### Current results on mean nearest-neighbour distance, shear modulus, formation energy and elastic constant C11 for crystals of space group Im-3m that contain gallium

The table below lists the mean nearest-neighbour distance, shear modulus, formation energy and elastic constant C11 I have calculated so far for 6 crystals of space group Im-3m that contain gallium, using PET-OMat-S in UPET.

| crystal | mean nearest-neighbour distance (Å) | shear modulus (GPa) | formation energy (eV/atom) | C11 (GPa) |
|---|---|---|---|---|
| GaNi4Ge3 | 2.556 | 11.53 | -0.1349 | 145 |
| Ga4Fe | 2.413 | 45.05 | -0.1242 | 142 |
| MnGa4Ir3 | 2.623 | 61.01 | -0.2907 | 221 |
| HfGa4 | 2.701 | 18.48 | 0.0974 | 53 |
| Ga4FeIr3 | 2.615 | 82.74 | -0.3063 | 314 |
| Ga4NiIr3 | 2.628 | 30.74 | -0.3498 | 205 |

Among these results, Ga4NiIr3 has the lowest formation energy (-0.3498 eV/atom) and HfGa4 the highest formation energy (0.0974 eV/atom). Broadly, a crystal with a higher elastic constant C11 has a lower formation energy in these results. The trend fails for MnGa4Ir3 and Ga4NiIr3. MnGa4Ir3 leads in elastic constant C11, 221 GPa to 205 GPa, and yet its formation energy of -0.2907 eV/atom is higher than the -0.3498 eV/atom of Ga4NiIr3. Averaged over the 3 crystals that contain iridium, the formation energy is -0.3156 eV/atom. For the rest it is -0.0539 eV/atom.